Given below are density of states near the Fermi level, Drude plasma energy, shear modulus and basal-plane product of resistivity and mean free path of 14 crystals that contain titanium, as calculated with PBEsol using the unnamed plane-wave code.

```
crystal,structure,DOS within 0.2 eV of the Fermi level (states/eV per atom),Drude plasma energy (eV),shear modulus (GPa),basal-plane product of resistivity and mean free path (×10⁻¹⁶ Ω m²)
TiAl4Cu,I4/mmm,0.9,4.1,44.1,13.866
TiAgPt2,P-6m2,0.8,6.0,54.1,5.852
TiMo2,I4/mmm,0.8,6.4,94.2,6.001
Ti2AlPt,P3m1,0.8,3.6,63.0,10.169
TiGa2Ag,I-4m2,0.7,4.8,45.8,12.417
Ti3Ru2Mo,P4/mmm,0.7,5.6,88.7,7.903
TiTaC,R3m,0.7,4.6,45.4,11.703
TiNbN2,R3m,0.5,4.9,64.8,9.244
Ti3N2,R-3m,0.5,2.5,98.9,24.251
TiNb2N3,P-6m2,0.4,2.8,200.5,14.318
TiWC,P3m1,0.3,1.7,125.0,49.346
HfTi2CN2,I4mm,0.3,5.8,195.6,7.949
Hf2TiC2N,P3m1,0.2,5.0,195.6,12.417
TiAlCN,R3m,0.1,1.7,165.6,76.276
```

A higher density of states near the Fermi level mostly goes with a lower shear modulus here. Against this trend, the shear modulus of TiMo2 (94.2 GPa) is higher than that of TiGa2Ag (45.8 GPa), even though the density of states near the Fermi level of TiMo2 (0.8 states/eV per atom) is higher than that of TiGa2Ag (0.7 states/eV per atom).